Calculations with PBEsol in SIESTA 5.4.2 supplied the formation energy, band gap and mean nearest-neighbour distance shown for the 9 crystals that contain potassium in this table. The mean atomic mass needs no calculation of this kind, since it is fixed by the formula of each crystal.

| crystal | formation energy (eV/atom) | band gap (eV) | mean nearest-neighbour distance (Å) | mean atomic mass (u) |
|---|---|---|---|---|
| KBi2 (cubic Laves) | −0.331 | 0.000 | 3.56 | 152.4 |
| KPbSb (P4/nmm) | −0.278 | 0.000 | 3.31 | 122.7 |
| CsKS (P4/nmm) | −1.250 | 2.376 | 3.21 | 68.0 |
| K4NiPdAs4 (C2/m) | −0.447 | 0.173 | 2.73 | 62.1 |
| K2Ca2SbAs (P4mm) | −0.877 | 1.513 | 3.13 | 59.2 |
| RbKWCl6 (F-43m) | −1.517 | 0.000 | 2.61 | 57.9 |
| K5Ca2P3 (I4/mmm) | −0.605 | 0.601 | 3.19 | 36.9 |
| RbKGeF6 (P3m1) | −2.954 | 5.663 | 2.07 | 34.6 |
| KNaNb2O6 (Pmm2) | −2.675 | 1.734 | 2.06 | 34.4 |

The mean atomic mass and the mean nearest-neighbour distance move largely in step, and a larger mean nearest-neighbour distance is found mostly among the crystals whose mean atomic mass is higher. Not every pair follows it, however. For K4NiPdAs4 the mean atomic mass is 62.1 u and for K5Ca2P3 it is 36.9 u, so K4NiPdAs4 has the higher mean atomic mass, but its mean nearest-neighbour distance of 2.73 Å is smaller than the 3.19 Å found for K5Ca2P3.

Calculations of this kind do not show whether all of these crystals can actually be made, and some of them exist only on paper.